Survey of change in volume per atom and distance to the site's neighbours across point defects in crystals that contain boron

This table reports calculated change in volume per atom and distance to the site's neighbours for 12 point defects in crystals that contain boron. All values come from SevenNet-0 calculations performed in SevenNet.

<table>
<tr><th>crystal</th><th>crystal structure</th><th>defect</th><th>change in volume (%)</th><th>mean distance to neighbours (Å)</th></tr>
<tr><td>YB2</td><td>P6/mmm</td><td>12.5% C</td><td>−3.13</td><td>1.8324</td></tr>
<tr><td>ReB2</td><td>P6_3/mmc</td><td>Cr-doped, cell of 24 atoms</td><td>−1.17</td><td>2.2344</td></tr>
<tr><td>ScNbB2</td><td>Pmn2_1</td><td>C-doped, cell of 32 atoms</td><td>−1.02</td><td>1.8097</td></tr>
<tr><td>AlB2</td><td>P6/mmm</td><td>Si-doped, cell of 24 atoms</td><td>−0.78</td><td>2.3834</td></tr>
<tr><td>AlB5N6</td><td>R3</td><td>O-doped, cell of 48 atoms</td><td>0.43</td><td>1.6573</td></tr>
<tr><td>TaBO4</td><td>I4_1/amd</td><td>Mo-doped, cell of 36 atoms</td><td>0.56</td><td>2.0933</td></tr>
<tr><td>Ni2B</td><td>I4/mcm</td><td>Cu-doped, cell of 24 atoms</td><td>0.65</td><td>2.5003</td></tr>
<tr><td>B6P</td><td>R-3m</td><td>Si-doped, cell of 28 atoms</td><td>1.01</td><td>1.9733</td></tr>
<tr><td>Cr2AlB2</td><td>Cmmm</td><td>Cd-doped, +1% biaxial strain in the (100) plane, cell of 25 atoms</td><td>1.09</td><td>2.3467</td></tr>
<tr><td>BP</td><td>wurtzite</td><td>Zn-doped, cell of 72 atoms</td><td>1.32</td><td>2.2680</td></tr>
<tr><td>AlB5Sb6</td><td>P3m1</td><td>Sn-doped, cell of 48 atoms</td><td>2.70</td><td>2.7321</td></tr>
<tr><td>KBe2BO3F2</td><td>R32</td><td>Si-doped, cell of 36 atoms</td><td>2.87</td><td>1.6281</td></tr>
</table>

With a change in volume per atom of 2.87 %, Si-doped KBe2BO3F2 stands at the top of the set. YB2 with 12.5% C stands at the bottom, with −3.13 %. Within this set, the change in volume per atom offers no reliable guide to the distance to the site's neighbours.